Below are the distance to the site's neighbours and change in volume per atom for 9 point defects in crystals that contain sulfur. All values are my own calculations, done with MACE-MPA-0 in MACE 0.3.16.

| crystal | crystal structure | defect | mean distance to neighbours (Å) | change in volume (%) |
|---|---|---|---|---|
| Ge2TeS | Pm | Al-doped, +0.8% biaxial strain in the (001) plane, cell of 32 atoms | 2.315 | -0.61 |
| Zn4Se3S | Cm | 8.33% As | 2.414 | 0.28 |
| ZnS | zinc blende | 6.25% Rh | 2.369 | 0.34 |
| Zn4SeS3 | Pm | 8.33% Cl | 2.610 | 0.49 |
| ReMoTe2S2 | Imm2 | 25% Bi | 2.943 | 1.68 |
| La3SO3 | R-3 | As-doped, cell of 28 atoms | 3.036 | 1.95 |
| HfSnS4 | Imma | I-doped, cell of 24 atoms | 3.049 | 3.93 |
| MoSn3S8 | R-3m | 12.5% Br | 2.950 | 6.79 |
| GeS | R3m | 6.25% Sb, −3% biaxial strain in the (0001) plane | 2.859 | 7.18 |

The distance to the site's neighbours ranges from 2.315 Å for Al-doped Ge2TeS to 3.049 Å for I-doped HfSnS4. As a rule in this table, a larger change in volume per atom goes together with a larger distance to the site's neighbours. I note GeS with 6.25% Sb against As-doped La3SO3 as an exception: the change in volume per atom is 7.18 % vs. 1.95 %, so the change in volume per atom of GeS with 6.25% Sb is larger, while its distance to the site's neighbours, 2.859 Å, is smaller than the 3.036 Å I get for As-doped La3SO3.